**Zinc-doped crystals: maximum atomic spin moment and density of states near the Fermi level**

The following table contains calculated maximum atomic spin moment and density of states near the Fermi level for 9 zinc-doped crystals. The calculations used PBEsol as implemented in VASP.

```
crystal,crystal structure,defect,max. spin moment of an atom (μB),DOS within 0.4 eV of the Fermi level (states/eV per atom)
FeNi,R-3m,"Zn-doped, cell of 32 atoms",2.431,1.073
FeIr4,I4/m,"Zn-doped, cell of 30 atoms",2.414,0.933
FeSb2,I4/mcm,"Zn-doped, cell of 24 atoms",1.738,0.814
HfCo2,cubic Laves,"Zn-doped, cell of 24 atoms",0.507,1.230
MnCrAs,P4/nmm,"Zn-doped, cell of 24 atoms",2.805,0.859
MnFeCoNi5,P4/mmm,"Zn-doped, cell of 32 atoms",3.115,0.928
Sr2CoCu2S2O2,I4/mmm,"Zn-doped, cell of 36 atoms",1.663,0.292
Al2CoNi3,P4mm,"Zn-doped, cell of 24 atoms",1.025,0.984
Co3W,P6_3/mmc,"Zn-doped, cell of 24 atoms",0.285,0.829
```

In this table the maximum atomic spin moment and the density of states near the Fermi level show no clear relation. Among the crystals, the 4 that contain iron average 2.425 μB in maximum atomic spin moment, against 1.257 μB for the remainder.